## How crystals of space group I-4m2 that contain tin compare in elastic constant C11 and elastic constant C33

Using MACE-MPA-0 as implemented in MACE, we computed the elastic constant C11 and elastic constant C33 of 10 crystals of space group I-4m2 that contain tin, and the table shows them side by side. The mean atomic mass column is read off the formula, not computed in the runs.

```
crystal     C11 (GPa)  mean atomic mass (u)  C33 (GPa)
ZrHfSiSnO8      311.7                  45.4     432.17
CuAg2Sn          84.6                  99.5      86.55
SnSbO4          224.5                  50.7     161.19
HfGe2SnO8       325.5                  47.5     405.06
Ge3SnPb2         55.7                 125.2      45.33
SmFeNiSn2        97.9                 100.5     105.77
Si4SnC5         404.9                  29.1     306.93
LaGdGe2Sn2       85.2                 113.1     103.48
GeSnO4          268.3                  42.6     199.12
Hf2SiSnO8       312.4                  52.6     417.71
```

Sorting the table by elastic constant C33 reveals a broad trend: crystals with a higher elastic constant C33 mostly have a higher elastic constant C11 too. ZrHfSiSnO8 and Si4SnC5 do not fit the pattern. The elastic constant C33 of ZrHfSiSnO8, 432.17 GPa, is higher than that of Si4SnC5, 306.93 GPa, but its elastic constant C11 is lower: 311.7 GPa versus 404.9 GPa. At the top stands ZrHfSiSnO8, whose elastic constant C33 of 432.17 GPa is the highest in the table. At the other end lies Ge3SnPb2, at 45.33 GPa. Those that contain hafnium, 3 in all, reach a mean elastic constant C33 of 418.31 GPa, while the remaining crystals average 144.05 GPa.